## Antimony vacancies in crystals that contain tellurium: outward shift of the neighbours, maximum gap near the Fermi level and maximum shift of a host atom

Calculated outward shift of the neighbours, maximum gap near the Fermi level and maximum shift of a host atom for 20 antimony vacancies in crystals that contain tellurium. Method PBE+D3(BJ), program VASP.

```
crystal,crystal structure,defect,mean outward shift of neighbours (Å),max. gap near the Fermi level (eV),max. shift of a host atom (Å)
Bi2Sb2Te5Se,R3m,"Sb vacancy (next to 3 Se and 3 Te), cell of 29 atoms",0.06,0.462,0.19
ScSb3Te2Se4,R3m,"Sb vacancy (site 2 of 3), cell of 29 atoms",-0.14,0.453,0.26
Sb2TeSe2,R-3m,"Sb vacancy, cell of 34 atoms",-0.02,0.413,0.17
BiSb3Te4Se2,R3m,"Sb vacancy (site 1 of 3), cell of 29 atoms",-0.06,0.367,0.14
BiSbTe3,R3m,"Sb vacancy, cell of 34 atoms",-0.05,0.358,0.13
ScSb3Te4Se2,Pm,"Sb vacancy (site 2 of 3), cell of 29 atoms",0.08,0.343,0.55
Sb2As2Te3Se3,R3m,"Sb vacancy (site 1 of 2), cell of 29 atoms",-0.15,0.323,0.32
Bi2Sb2Te3S3,R3m,"Sb vacancy (site 2 of 2), cell of 29 atoms",-0.01,0.322,0.12
BiSb3Te5Se,Cm,"Sb vacancy (site 2 of 3), cell of 29 atoms",-0.01,0.313,0.18
BiSb3Te6,Pm,"Sb vacancy (site 3 of 3), cell of 29 atoms",-0.07,0.307,0.22
Sb2Te3,Pnma,"Sb vacancy (7-fold site), cell of 39 atoms",-0.12,0.292,0.60
Bi2Sb2Te3Se3,R3m,"Sb vacancy (site 2 of 2), cell of 29 atoms",-0.03,0.271,0.14
Sb6Te8S,C2/m,"Sb vacancy (next to 2 S and 4 Te), cell of 29 atoms",0.02,0.264,0.27
Sb2Te2S,P3m1,"Sb vacancy (site 5 of 6), cell of 44 atoms",0.13,0.262,0.30
Sb6Te8Se,Cm,"Sb vacancy (site 1 of 6), cell of 29 atoms",-0.06,0.227,0.24
Bi2SbTe3,P3m1,"Sb vacancy (6-fold site), cell of 35 atoms",-0.02,0.208,0.14
Sb4Te5S,P1,"Sb vacancy (site 2 of 4), cell of 29 atoms",-0.09,0.208,0.20
Sb2TeSe,P3m1,"Sb vacancy (site 1 of 6), cell of 35 atoms",0.07,0.207,0.18
BiSb5Te5S4,Cm,"Sb vacancy (site 3 of 5), cell of 29 atoms",-0.06,0.206,0.53
Sb2Te2Se,R-3m,"Sb vacancy, +2% biaxial strain in the (0001) plane, cell of 34 atoms",0.03,0.204,0.10
```

The largest maximum gap near the Fermi level belongs to the Sb vacancy in Bi2Sb2Te5Se (0.462 eV) and the smallest to the Sb vacancy in Sb2Te2Se (0.204 eV). No clear relation between outward shift of the neighbours and maximum gap near the Fermi level in this table.